Cadmium-doped crystals: calculated change in volume per atom and maximum gap near the Fermi level

We report the change in volume per atom and maximum gap near the Fermi level of 14 cadmium-doped crystals. Every value results from a calculation with PBEsol in the unnamed plane-wave code.

\begin{tabular}{lrrrr}
\hline
crystal & crystal structure & defect & change in volume (\%) & max. gap near the Fermi level (eV) \\
\hline
InAlSb2 & R3m & Cd-doped, cell of 28 atoms & -0.47 & 0.417 \\
Cu2ZnSnSe4 & I-42m & Cd-doped, cell of 32 atoms & 2.83 & 0.245 \\
AlGaInP3 & C222\_1 & Cd-doped, cell of 24 atoms & 1.55 & 1.356 \\
PaNa3F8 & I4/mmm & Cd-doped, cell of 24 atoms & 1.26 & 4.747 \\
Ti4Bi2O11 & C2/m & Cd-doped, cell of 51 atoms & 0.17 & 2.123 \\
ZnS & P6\_3mc & Cd-doped, cell of 48 atoms & 1.08 & 2.022 \\
AlGaAg2S4 & I-4 & Cd-doped, cell of 40 atoms & 1.09 & 1.345 \\
CuBS2 & I-42d & Cd-doped, cell of 40 atoms & 1.78 & 1.519 \\
Ga5In2P7 & Imm2 & Cd-doped, cell of 28 atoms & -0.45 & 0.905 \\
In4AsP3 & Cm & Cd-doped, cell of 32 atoms & -0.29 & 0.330 \\
GaAlN2 & Cm & Cd-doped, cell of 36 atoms & 2.41 & 2.290 \\
Al6GaP7 & Cm & Cd-doped, cell of 42 atoms & 0.81 & 1.385 \\
Cu2ZnSnS4 & Pmn2\_1 & Cd-doped, cell of 32 atoms & 1.68 & 0.596 \\
ZnTe & P6\_422 & Cd-doped, cell of 24 atoms & 1.66 & 0.394 \\
\hline
\end{tabular}

The largest change in volume per atom belongs to Cd-doped Cu2ZnSnSe4 (2.83 %) and the smallest change in volume per atom to Cd-doped InAlSb2 (−0.47 %). The change in volume per atom and the maximum gap near the Fermi level show no clear relation in this table.